Listing of change in volume per atom, substitution energy and distance to the site's neighbours for point defects in crystals that contain lead

Runs with r2SCAN in GPAW 26.7.0 give the change in volume per atom, substitution energy and distance to the site's neighbours of 6 point defects in crystals that contain lead shown below.

```
crystal,crystal structure,defect,change in volume (%),substitution energy (eV),mean distance to neighbours (Å)
Au2Pb,cubic Laves,"Al-doped, cell of 24 atoms",-1.547,0.99,3.32
SnPb3S4,P4/mmm,"In-doped, cell of 32 atoms",-0.513,-0.01,2.91
SnPb3Te3Se,P4/mmm,"Bi-doped, cell of 32 atoms",0.464,1.74,3.21
Na2CdPb,F-43m,"Bi-doped, cell of 32 atoms",2.978,0.40,3.35
Pb3TeS2,P-3m1,"Se-doped, cell of 24 atoms",-1.331,-0.36,3.12
Si5Pb,P3m1,"Al-doped, cell of 24 atoms",-2.389,-1.04,2.42
```

Crystals with a higher substitution energy tend to have a larger distance to the site's neighbours as well. Not every pair follows the rule. The substitution energy of Bi-doped SnPb3Te3Se is higher than that of Bi-doped Na2CdPb, 1.74 eV against 0.40 eV, yet its distance to the site's neighbours, 3.21 Å, is smaller than that of Bi-doped Na2CdPb, 3.35 Å. Of all entries, Bi-doped Na2CdPb has the largest distance to the site's neighbours, 3.35 Å, and Al-doped Si5Pb the smallest, 2.42 Å. The energies describe neutral defects, with atoms exchanged against the pure elements.